**Density of states near the Fermi level and defect formation energy of point defects in crystals that contain tin**

The table below lists the density of states near the Fermi level and defect formation energy of 11 point defects in crystals that contain tin, all calculated with PBEsol in VASP 6.6.1.

| crystal | crystal structure | defect | DOS within 0.4 eV of the Fermi level (states/eV per atom) | defect formation energy (eV) |
|---|---|---|---|---|
| TiFe2Sn | Heusler | Sn-on-Ti antisite, cell of 32 atoms | 0.52 | 2.3 |
| AuSn2Sb2 | P-1 | Au interstitial, cell of 31 atoms | 0.42 | 0.6 |
| InSnPBr | R3m | Sn-on-P antisite, cell of 28 atoms | 0.37 | 0.5 |
| SnAs | rock salt | As-on-Sn antisite, cell of 32 atoms | 0.36 | 0.3 |
| AlCu6Sn | Pmm2 | Cu vacancy (site 2 of 4), cell of 31 atoms | 0.30 | 0.8 |
| In3Cu8Sn | R3m | In vacancy (next to 12 Cu and 4 In), cell of 35 atoms | 0.30 | 0.7 |
| SiGe3Sn2 | P3m1 | Sn interstitial, cell of 25 atoms | 0.19 | 2.3 |
| GeSn | P3m1 | Cu interstitial, cell of 25 atoms | 0.15 | 1.2 |
| Si3Sn2 | R3m | Sn-on-Si antisite (site 6 of 6), cell of 30 atoms | 0.14 | -0.7 |
| Si2GeSnC2 | P3m1 | Sn-on-C antisite (next to 3 Si and 1 Sn), cell of 24 atoms | 0.13 | 0.5 |
| SnC | R3m | Sn vacancy (site 2 of 4), cell of 31 atoms | 0.12 | 4.0 |

The defect formation energy is highest for the Sn vacancy in SnC, at 4.0 eV, and lowest for the Sn-on-Si antisite in Si3Sn2, at -0.7 eV. No clear connection between the defect formation energy and the density of states near the Fermi level can be read from these values.